The table lists maximum atomic spin moment and gap between filled and empty levels for 8 point defects in crystals that contain magnesium. All values were calculated with PBE in GPAW. PBEsol was used for the relaxation that preceded these calculations.

```json
[
  {"crystal": "KMgH3", "crystal structure": "cubic perovskite", "defect": "H vacancy, cell of 39 atoms", "max. spin moment of an atom (μB)": 0.03, "gap between filled and empty levels (eV)": 0.40},
  {"crystal": "Mg2TiSiO6", "crystal structure": "R3", "defect": "Bi-doped, cell of 40 atoms", "max. spin moment of an atom (μB)": 0.17, "gap between filled and empty levels (eV)": 0.16},
  {"crystal": "MgH4C4O4", "crystal structure": "C2", "defect": "H interstitial, cell of 27 atoms", "max. spin moment of an atom (μB)": 0.23, "gap between filled and empty levels (eV)": 0.96},
  {"crystal": "Mg2SiSnN4", "crystal structure": "I-4", "defect": "Mg-on-Si antisite, cell of 40 atoms", "max. spin moment of an atom (μB)": 0.11, "gap between filled and empty levels (eV)": 0.00},
  {"crystal": "CaMgS2", "crystal structure": "R-3m", "defect": "In-doped, cell of 28 atoms", "max. spin moment of an atom (μB)": 0.24, "gap between filled and empty levels (eV)": 0.18},
  {"crystal": "Mg2ZnO3", "crystal structure": "I4/mmm", "defect": "6.67% N, +0.75% biaxial strain in the (001) plane", "max. spin moment of an atom (μB)": 0.14, "gap between filled and empty levels (eV)": 0.00},
  {"crystal": "KMgF3", "crystal structure": "cubic perovskite", "defect": "25% Bi", "max. spin moment of an atom (μB)": 0.29, "gap between filled and empty levels (eV)": 0.56},
  {"crystal": "Li6MgCl8", "crystal structure": "Fm-3m", "defect": "Co-doped, cell of 30 atoms", "max. spin moment of an atom (μB)": 1.77, "gap between filled and empty levels (eV)": 1.51}
]
```

Where the gap between filled and empty levels is larger, the maximum atomic spin moment is mostly larger too. One exception is the H vacancy in KMgH3. Its gap between filled and empty levels is larger than that of Bi-doped Mg2TiSiO6, 0.40 eV against 0.16 eV. Yet its maximum atomic spin moment is smaller, 0.03 μB against 0.17 μB.